## Computed substitution energy and gap between filled and empty levels for point defects in crystals that contain lanthanum

This report covers 6 point defects in crystals that contain lanthanum. Their substitution energy and gap between filled and empty levels were obtained from PBEsol calculations carried out in GPAW 26.7.0 and are given in the following table.

| crystal | crystal structure | defect | substitution energy (eV) | gap between filled and empty levels (eV) |
|---|---|---|---|---|
| LaCuSO | P4/nmm | Cl-doped, cell of 32 atoms | 1.05 | 0.00 |
| LaPtSb | half-Heusler | Sn-doped, cell of 24 atoms | 0.65 | 0.00 |
| La2O3 | C2/m | F-doped, −1% biaxial strain in the (11-20) plane, cell of 30 atoms | 0.64 | 0.00 |
| LaYTa2O8 | P2 | Nb-doped, cell of 24 atoms | 0.34 | 3.59 |
| LaBiO3 | R3c | Sn-doped, cell of 30 atoms | 0.27 | 0.07 |
| LaTiNO2 | I2_12_12_1 | Y-doped, cell of 30 atoms | 0.16 | 1.46 |

Crystals with a larger gap between filled and empty levels tend to have a lower substitution energy, although the relation is not strict. The comparison of Nb-doped LaYTa2O8 with Sn-doped LaBiO3 runs against this tendency. Although the gap between filled and empty levels of Nb-doped LaYTa2O8 is larger, at 3.59 eV compared with 0.07 eV, its substitution energy of 0.34 eV is higher than the 0.27 eV of Sn-doped LaBiO3.

The energies listed are for neutral defects, the atoms being exchanged with the pure elements.